# Table of crystals of the CdI2 type with Fermi velocity and density of states near the Fermi level

Below are 12 crystals of the CdI2 type. Their Fermi velocity and density of states near the Fermi level were calculated with PBE. The program was CP2K 2026.2. Before these calculations, all structures were relaxed with PBEsol. Unlike the other values, the mean atomic mass is fixed by the formula.

<table>
<tr><th>crystal</th><th>mean Fermi velocity (×10⁵ m/s)</th><th>mean atomic mass (u)</th><th>DOS within 0.2 eV of the Fermi level (states/eV per atom)</th></tr>
<tr><td>NbW2</td><td>8.1</td><td>154</td><td>0.442</td></tr>
<tr><td>Ta2Nb</td><td>3.9</td><td>152</td><td>1.275</td></tr>
<tr><td>RhTe2</td><td>6.4</td><td>119</td><td>0.546</td></tr>
<tr><td>Ta2Si</td><td>4.7</td><td>130</td><td>0.407</td></tr>
<tr><td>Ti2N</td><td>2.1</td><td>37</td><td>1.068</td></tr>
<tr><td>Ni2Pd</td><td>2.7</td><td>75</td><td>1.538</td></tr>
<tr><td>NbMo2</td><td>7.8</td><td>95</td><td>0.532</td></tr>
<tr><td>TiW2</td><td>3.8</td><td>139</td><td>1.055</td></tr>
<tr><td>Co2Ir</td><td>2.7</td><td>103</td><td>2.097</td></tr>
<tr><td>PtTe2</td><td>5.7</td><td>150</td><td>0.379</td></tr>
<tr><td>Ta2B</td><td>4.0</td><td>124</td><td>0.704</td></tr>
<tr><td>Ti2S</td><td>2.2</td><td>43</td><td>0.535</td></tr>
</table>

No crystal in the table has a Fermi velocity above that of NbW2, which is 8.1 ×10⁵ m/s. No crystal has one below that of Ti2N, which is 2.1 ×10⁵ m/s. The Fermi velocity and the density of states near the Fermi level tend to move in opposite directions. There may be exceptions.

An exception is Ta2Nb. Its Fermi velocity of 3.9 ×10⁵ m/s is higher than the 2.2 ×10⁵ m/s of Ti2S. Its density of states near the Fermi level of 1.275 states/eV per atom is higher than the 0.535 states/eV per atom of Ti2S. Co2Ir and Ti2N also depart from the tendency: Co2Ir has the higher Fermi velocity (2.7 ×10⁵ m/s against 2.1 ×10⁵ m/s), yet its density of states near the Fermi level is higher (2.097 states/eV per atom against 1.068 states/eV per atom). The mean Fermi velocity is 6.6 ×10⁵ m/s for the 3 crystals that contain niobium. It is 3.8 ×10⁵ m/s for the others.